We used the unnamed code with PBEsol to calculate the elastic constant C11, elastic constant C44, shear modulus and bulk modulus of 10 crystals that contain aluminium. The table shows what came out.

```
crystal	structure	C11 (GPa)	C44 (GPa)	shear modulus (GPa)	bulk modulus (GPa)
Al2CuAsTe2	I-4m2	108.1	37.55	28.9	62.5
AlGaAsP3	P3m1	124.5	43.63	30.3	67.8
AlInP2	R3m	133.4	33.23	37.9	75.8
AlB2AsP2	P3m1	177.3	31.41	51.2	108.3
Al2GaB3P6	P3m1	206.2	52.61	72.0	110.0
TaAlWMo	F-43m	234.2	103.40	39.9	225.3
Ta2Al3	P4/m	260.0	113.76	83.2	153.6
Ti4AlSiN2	P-6m2	314.5	147.21	121.3	178.5
Al5Co4Ru	P4/mmm	324.5	143.72	124.8	197.2
Sc3AlN4	P4/mmm	443.8	179.90	167.3	216.4
```

Most of the time, the crystals whose bulk modulus is higher are also the ones whose elastic constant C11 is higher. This does not hold for TaAlWMo and Ti4AlSiN2, though: the bulk modulus of TaAlWMo is higher (225.3 GPa compared with 178.5 GPa), yet its elastic constant C11 is lower than that of Ti4AlSiN2 (234.2 GPa compared with 314.5 GPa).

The 3 crystals that contain arsenic have a mean bulk modulus of 79.5 GPa, compared with 165.3 GPa for the others. The highest bulk modulus we found belongs to TaAlWMo, at 225.3 GPa. The lowest belongs to Al2CuAsTe2, at 62.5 GPa.